# Calculated maximum shift of a host atom and outward shift of the neighbours of silicon vacancies

The 9 silicon vacancies below are listed with their maximum shift of a host atom and outward shift of the neighbours, computed by PET-OMat-S in UPET.

```
crystal   crystal structure                                                               defect  max. shift of a host atom (Å)  mean outward shift of neighbours (Å)
Pt2Si                I4/mmm                                         Si vacancy, cell of 23 atoms                           0.03                                   0.0
WSi2                 I4/mmm                                         Si vacancy, cell of 26 atoms                           0.11                                   0.0
PdPtSi2              Pmn2_1                           Si vacancy (site 1 of 2), cell of 31 atoms                           0.13                                   0.0
SiC                     R3m  Si vacancy, −1% biaxial strain in the (111) plane, cell of 53 atoms                           0.18                                   0.2
Si5Sn3                  R3m                           Si vacancy (site 2 of 5), cell of 31 atoms                           0.21                                  -0.2
SiGe                   Imm2                           Si vacancy (site 4 of 5), cell of 29 atoms                           0.26                                  -0.2
SiGe3                 P-6m2                                         Si vacancy, cell of 31 atoms                           0.36                                  -0.1
Si9Ge                   R3m                           Si vacancy (site 5 of 9), cell of 39 atoms                           0.47                                  -0.1
Si3Ge4Sn               Pmm2                           Si vacancy (site 2 of 2), cell of 31 atoms                           0.57                                  -0.3
```

No crystal in the table exceeds the Si vacancy in Si3Ge4Sn in maximum shift of a host atom (0.57 Å), and none falls below the Si vacancy in Pt2Si (0.03 Å). The table shows a broad inverse relation between outward shift of the neighbours and maximum shift of a host atom: a larger outward shift of the neighbours usually accompanies a smaller maximum shift of a host atom. Counter to this, the Si vacancy in SiC combines a larger outward shift of the neighbours than the Si vacancy in Pt2Si (0.2 Å against 0.0 Å) with a larger maximum shift of a host atom (0.18 Å against 0.03 Å). Mean maximum shift of a host atom: 0.41 Å for the 4 crystals that contain germanium, 0.13 Å for the rest.